Calculations with PBE in GPAW were performed for 11 films with (111) faces, and the resulting work function and maximum atomic spin moment are collected in the table below. The geometries were taken from an earlier relaxation with PBEsol.

| crystal | crystal structure | film | work function (eV) | max. spin moment of an atom (μB) |
|---|---|---|---|---|
| Ni3Mo2Si4(111) | – | 9 Å, Mo at the surface | 4.0 | 1.41 |
| Fe2Co3Si4(111) | – | 9 Å, Fe at the surface | 4.0 | 2.65 |
| CoPd(111) | – | 9 Å, Co at the surface | 4.8 | 2.02 |
| Ni2Au3(111) | – | 12 Å, Ni at the surface | 4.8 | 0.70 |
| CoCu3(111) | Cu3Au type | 6.1 Å | 4.8 | 1.42 |
| Fe3Pt(111) | Cu3Au type | 10.6 Å | 4.9 | 2.78 |
| FePd3(111) | Cu3Au type | 8.8 Å | 5.0 | 3.21 |
| Ni(111) | fcc | 6.0 Å | 5.1 | 0.77 |
| Co(111) | fcc | 22.0 Å | 5.1 | 1.76 |
| CoRu(111) | – | 8 Å, Ru at the surface | 5.2 | 1.20 |
| CoPt(111) | – | 8 Å, Pt at the surface | 5.3 | 1.78 |

No consistent connection is found between the maximum atomic spin moment and the work function of the crystals listed.